## Sheets that contain oxygen compared by electron affinity and minimum direct gap

The table collects calculated electron affinity and minimum direct gap for 9 sheets that contain oxygen. The method was PBE+D3(BJ), and the program CP2K.

| crystal | form | electron affinity (eV) | minimum direct gap (eV) |
|---|---|---|---|
| NaBH4O4 | 2 layers | 0.735 | 5.044 |
| Li2TeO3 | single layer | 1.471 | 4.163 |
| H3OF | 2 layers | 1.655 | 7.298 |
| As2O3 | 3 layers | 2.526 | 3.461 |
| LaIO | 2 layers | 2.865 | 3.769 |
| LuBiS2O | single layer | 4.080 | 0.949 |
| Bi2S2O | single layer | 4.223 | 0.962 |
| SI2O6 | 2 layers | 5.414 | 2.066 |
| SnO2 | single layer | 6.502 | 2.630 |

The electron affinity ranges from 0.735 eV for NaBH4O4 to 6.502 eV for SnO2. There is a tendency for minimum direct gap and electron affinity to run in opposite directions: a larger minimum direct gap generally comes with a smaller electron affinity. An exception is SnO2: its minimum direct gap is larger than that of LuBiS2O (2.630 eV against 0.949 eV), yet its electron affinity is larger (6.502 eV against 4.080 eV). Dividing the table into the 3 crystals that contain sulfur and those that do not gives mean electron affinity values of 4.572 eV and 2.626 eV respectively.